We calculated the change in volume per atom and distance to the site's neighbours of 8 point defects in crystals that contain lithium with PBE, using Quantum ESPRESSO, and collected the results in this table.

```
crystal     crystal structure                      defect  change in volume (%)  mean distance to neighbours (Å)
Li4PbSe2I2             P4/mmm  Te-doped, cell of 36 atoms                  −1.2                             2.85
Li2ZrMoO6                  R3  Mg-doped, cell of 40 atoms                   0.4                             2.03
BaLiBi                  P-62m                    16.7% Cd                   0.8                             3.64
LiBr                rock salt                    12.5% Mn                   1.2                             2.77
LiCoO2                   R-3m   F-doped, cell of 28 atoms                   1.4                             2.10
Sr2LiCoN2            P4_2/mnm  Ca-doped, cell of 24 atoms                   3.5                             2.24
Li2CN2                 I4/mmm   P-doped, cell of 45 atoms                   4.6                             1.65
LiHF2                    R-3m   S-doped, cell of 32 atoms                   7.9                             1.45
```

The largest distance to the site's neighbours in the table belongs to BaLiBi with 16.7% Cd, at 3.64 Å, and the smallest distance to the site's neighbours belongs to S-doped LiHF2, at 1.45 Å. On the whole, a larger distance to the site's neighbours goes along with a smaller change in volume per atom in this table. LiBr with 12.5% Mn and Mg-doped Li2ZrMoO6 go against the trend. With 2.77 Å against 2.03 Å, LiBr with 12.5% Mn has the larger distance to the site's neighbours, yet its change in volume per atom of 1.2 % is larger than the 0.4 % of Mg-doped Li2ZrMoO6.